**Lattice parameter a and density across crystals with the antifluorite structure**

The values in this table are lattice parameter a and density for 7 crystals with the antifluorite structure, calculated in MACE at the MACE-MPA-0 level. The mean atomic mass column comes from the chemical formula alone, not from the calculations.

```
crystal  a (Å)  density (g/cm³)  mean atomic mass (u)
K2Se     7.740              2.3                    52
Mg2Ge    6.387              3.1                    40
Ca2Sn    7.529              3.1                    66
Rb2O     6.825              3.9                    62
Ti2Ru    5.986              6.1                    66
Ag2S     6.244              6.8                    83
Al2Pt    5.933              7.9                    83
```

K2Se has the largest lattice parameter a, at 7.740 Å, while Al2Pt has the smallest, at 5.933 Å. The density and the lattice parameter a broadly run in opposite directions here. A higher density usually means a smaller lattice parameter a, though not in every case. An example that does not fit is Rb2O against Mg2Ge: 3.9 g/cm³ against 3.1 g/cm³ in density, but 6.825 Å against 6.387 Å in lattice parameter a, so the lattice parameter a of Rb2O is larger.